**Silicon vacancies and their maximum shift of a host atom and outward shift of the neighbours**

Table entries give the maximum shift of a host atom and outward shift of the neighbours for 12 silicon vacancies. These values come from PET-OMat-S calculations carried out in UPET 0.3.1.

```
crystal	crystal structure	defect	max. shift of a host atom (Å)	mean outward shift of neighbours (Å)
Si7SnC8	Cm	Si vacancy (site 3 of 7), cell of 31 atoms	0.8	0.4
HfSi2N4	R3m	Si vacancy (3-fold site), cell of 27 atoms	1.1	0.4
TiMoSi2C4	P3m1	Si vacancy (site 2 of 2), cell of 31 atoms	0.3	0.2
Si2GeSnO8	Pmmm	Si vacancy (site 2 of 2), cell of 35 atoms	0.4	0.2
GdScSi2	Amm2	Si vacancy (site 1 of 2), cell of 27 atoms	0.1	0.0
CoSi2	fluorite	Si vacancy, cell of 23 atoms	0.0	0.0
Si7Ge8Sn	Cm	Si vacancy (site 5 of 7), cell of 31 atoms	0.3	-0.1
CeIr2Si2	P4/nmm	Si vacancy (4-fold site), cell of 29 atoms	0.2	-0.2
Si7Ge5	Cm	Si vacancy (site 6 of 7), cell of 35 atoms	0.4	-0.3
Si13Ge	R3m	Si vacancy (site 1 of 13), cell of 41 atoms	0.7	-0.3
Si7Sn	P-43m	Si vacancy (next to 3 Si and 1 Sn), cell of 31 atoms	1.2	-0.4
Si3Sn	R3m	Si vacancy (next to 3 Si and 1 Sn), cell of 27 atoms	2.1	-0.5
```

The maximum shift of a host atom ranges from 0.0 Å for the Si vacancy in CoSi2 to 2.1 Å for the Si vacancy in Si3Sn. Knowing the outward shift of the neighbours of a crystal in this table says little about its maximum shift of a host atom. The mean maximum shift of a host atom is 1.0 Å for the 5 crystals that contain tin. It is 0.4 Å for all other crystals in the table.